Densities of states near the Fermi level of crystals of three elements

The table below lists densities of states near the Fermi level for 16 crystals of three elements, calculated with r2SCAN in GPAW 26.7.0. Unlike the other columns, mean atomic mass follows from the formula and was not calculated.

```
crystal            mean atomic mass (u)  DOS within 0.2 eV of the Fermi level (states/eV per atom)
AuPdPb4 (I422)                      189                                                      0.423
InPd2Bi (Pmn2_1)                    134                                                      0.411
In2BiP (R3m)                        117                                                      0.102
Au3AsS4 (I-42m)                      99                                                      0.094
In2SbN (R3m)                         91                                                      0.294
AlCu2Pt (R3m)                        87                                                      0.234
Ta3NbC4 (Cmmm)                       85                                                      0.312
LaAl3Ag2 (P6/mmm)                    73                                                      0.275
SrGaCu2 (R-3m)                       71                                                      0.444
NbAsP (C2/m)                         66                                                      0.108
NbWSi4 (C2/m)                        65                                                      0.245
CaPd2P2 (I4/mmm)                     63                                                      0.355
TiMo3N4 (P-6m2)                      49                                                      0.426
SnCN2 (P6_3/mmc)                     40                                                      0.042
Ti3NiS6 (R-3)                        39                                                      0.347
LiMoC2 (R-3m)                        32                                                      0.331
```

I see no consistent connection between mean atomic mass and density of states near the Fermi level in these data. The density of states near the Fermi level of SrGaCu2 is the highest in the set (0.444 states/eV per atom), and that of SnCN2 is the lowest (0.042 states/eV per atom).